For this table we took 11 crystals that contain oxygen and ran PBEsol calculations in SIESTA to get their effective electron mass and band gap. The geometries came from an earlier relaxation with r2SCAN. The mean atomic mass in the table was not a calculated result. It followed directly from the formula.

| crystal | electron mass (mₑ) | mean atomic mass (u) | band gap (eV) |
|---|---|---|---|
| Li4Nb4SO7 (Cm) | 2.11 | 34.0 | 1.345 |
| Sc3InO6 (Pc) | 0.57 | 34.6 | 3.706 |
| Si2GePbO8 (C2) | 0.85 | 38.7 | 1.925 |
| KLaZr2O6 (P4/mmm) | 0.55 | 45.6 | 2.917 |
| ZrHf2TiO8 (C222) | 0.83 | 52.0 | 2.932 |
| Ba3HfTi2O9 (Amm2) | 0.80 | 55.3 | 2.505 |
| ZrHfO4 (Pc) | 1.87 | 55.6 | 3.847 |
| WO3 (R-3c) | 0.25 | 58.0 | 0.856 |
| BaCaHf2O6 (P4/mmm) | 0.46 | 63.0 | 3.526 |
| HfSnO3 (cubic perovskite) | 0.24 | 69.0 | 1.692 |
| NbPb2BiO6 (Pmm2) | 0.53 | 81.2 | 1.365 |

On the whole, mean atomic mass and effective electron mass pulled in opposite directions here. Where the mean atomic mass was higher, the effective electron mass was mostly smaller. An exception we marked was ZrHfO4. Its mean atomic mass of 55.6 u was higher than the 34.6 u of Sc3InO6, but its effective electron mass of 1.87 mₑ came out larger than the 0.57 mₑ of Sc3InO6.

Looking down the effective electron mass column, Li4Nb4SO7 came out on top with 2.11 mₑ, while HfSnO3 was at the other end with 0.24 mₑ. Li4Nb4SO7 and Sc3InO6 had nearly the same mean atomic mass, 34.0 u and 34.6 u, but clearly different effective electron masses, 2.11 mₑ and 0.57 mₑ.

As a rule, PBEsol underestimates band gaps compared with measurement.